Using VASP at the PBEsol level, the Poisson's ratio, volume per atom, Debye temperature and longitudinal speed of sound were computed for 9 crystals of four elements, and the table below reports them.

```json
[
  {"crystal": "MgAl2GeN4 (I-4)", "Poisson's ratio": 0.27, "volume per atom (Å³)": 11.065, "elastic Debye temperature (K)": 759.76, "longitudinal speed of sound (km/s)": 9.1},
  {"crystal": "In2Ag2Te3Se (C2)", "Poisson's ratio": 0.36, "volume per atom (Å³)": 31.509, "elastic Debye temperature (K)": 164.92, "longitudinal speed of sound (km/s)": 3.3},
  {"crystal": "NbIn2SbO8 (Cm)", "Poisson's ratio": 0.40, "volume per atom (Å³)": 14.252, "elastic Debye temperature (K)": 347.75, "longitudinal speed of sound (km/s)": 6.0},
  {"crystal": "Li4Mg4AsP3 (P-43m)", "Poisson's ratio": 0.19, "volume per atom (Å³)": 18.131, "elastic Debye temperature (K)": 540.60, "longitudinal speed of sound (km/s)": 7.0},
  {"crystal": "Cs2AgAsCl6 (Fm-3m)", "Poisson's ratio": 0.33, "volume per atom (Å³)": 27.242, "elastic Debye temperature (K)": 199.11, "longitudinal speed of sound (km/s)": 3.5},
  {"crystal": "SrCaNb2O6 (P4/mmm)", "Poisson's ratio": 0.32, "volume per atom (Å³)": 12.795, "elastic Debye temperature (K)": 545.12, "longitudinal speed of sound (km/s)": 7.4},
  {"crystal": "Li2TaSbO6 (R-3)", "Poisson's ratio": 0.23, "volume per atom (Å³)": 10.531, "elastic Debye temperature (K)": 602.73, "longitudinal speed of sound (km/s)": 6.7},
  {"crystal": "Zr2NbCN2 (I4mm)", "Poisson's ratio": 0.24, "volume per atom (Å³)": 11.642, "elastic Debye temperature (K)": 696.35, "longitudinal speed of sound (km/s)": 8.2},
  {"crystal": "Cs2NaScF6 (Fm-3m)", "Poisson's ratio": 0.27, "volume per atom (Å³)": 16.986, "elastic Debye temperature (K)": 283.24, "longitudinal speed of sound (km/s)": 3.9}
]
```

Comparing the columns shows that a lower Debye temperature mostly accompanies a larger volume per atom, even if the pattern has exceptions. The comparison between MgAl2GeN4 and Li2TaSbO6 departs from this pattern, since MgAl2GeN4 has the larger volume per atom, 11.065 Å³ against 10.531 Å³, while its Debye temperature is higher, 759.76 K against 602.73 K. For the 3 entries that contain oxygen, the volume per atom averages 12.526 Å³, compared with 19.429 Å³ for all other entries.